Work function and density of states near the Fermi level of films that contain tantalum

Each row of the table belongs to one of 14 films that contain tantalum and gives work function and density of states near the Fermi level, calculated with LDA in SIESTA 5.4.2. The crystal structures were relaxed beforehand with another method, r2SCAN.

```
crystal	crystal structure	film	work function (eV)	DOS within 0.2 eV of the Fermi level (states/eV per atom)
Zr2TaC2N(001)	I4/mmm	20.5 Å	2.9	0.28
Ta8Pd(100)	I4/mmm	9.6 Å	3.5	1.10
Ta4NbC4(001)	I4/m	4.4 Å	3.6	0.50
Ta4W(100)	I4/m	10.9 Å	3.9	1.04
TiTaNb2C4(110)	P4mm	11.1 Å	3.9	0.41
TaNbCN(11-20)	P3m1	7.5 Å	3.9	0.65
Ta2CN(11-20)	P3m1	6.5 Å	4.1	0.45
TaW2Mo2(100)	C2/m	19.4 Å	4.2	0.62
Ta2NbSi6(001)	C222	19.7 Å	4.3	0.57
Mg2TaPt3(110)	P4/mmm	8.1 Å	4.4	0.58
TaAlCo2(110)	Heusler	8.3 Å	4.6	0.91
TiTaSi4(010)	Amm2	5.3 Å	4.6	0.64
TiTaAl2C4(010)	C2/m	4.6 Å	4.6	0.50
HfTaB2(110)	P4/mmm	4.7 Å	4.9	0.55
```

Across the table, the work function and the density of states near the Fermi level vary without a clear connection. At the top of the range, Ta8Pd(100) reaches a density of states near the Fermi level of 1.10 states/eV per atom. At the bottom stands Zr2TaC2N(001) with 0.28 states/eV per atom. For the 6 crystals that contain carbon, the mean density of states near the Fermi level comes to 0.47 states/eV per atom. The other crystals give a mean of 0.75 states/eV per atom.